## Results for crystals of two elements: formation energy and mean nearest-neighbour distance

Listed are 15 crystals of two elements with their formation energy and mean nearest-neighbour distance, as calculated in UPET with PET-OMat-S.

| crystal | formation energy (eV/atom) | mean nearest-neighbour distance (Å) |
|---|---|---|
| ErMg2 (P6_3/mmc) | −0.0430 | 3.125 |
| TaNb (P4/nmm) | 0.0000 | 2.872 |
| Al3Pt (P4/mmm) | −0.4616 | 2.734 |
| TaMo4 (Fmmm) | −0.0512 | 2.726 |
| Mg2Pt (antifluorite) | −0.6255 | 2.721 |
| Ge5Pb3 (P3m1) | 0.2221 | 2.629 |
| ZrCu5 (F-43m) | −0.1325 | 2.559 |
| AlCu (P4/nmm) | −0.1509 | 2.545 |
| Cr7W (P2/m) | 0.0590 | 2.462 |
| FeCo (Cmmm) | −0.0158 | 2.447 |
| Si7C (P3m1) | 0.2234 | 2.191 |
| WN (rock salt) | 0.2093 | 2.188 |
| Si7C (Amm2) | 0.1946 | 2.148 |
| MnB (Pnma) | −0.5278 | 1.987 |
| CrB4 (Immm) | −0.2769 | 1.803 |

No clear relation between formation energy and mean nearest-neighbour distance was found in this table. At the top of the range in formation energy stood Si7C (P3m1) with 0.2234 eV/atom, and at the bottom Mg2Pt with −0.6255 eV/atom.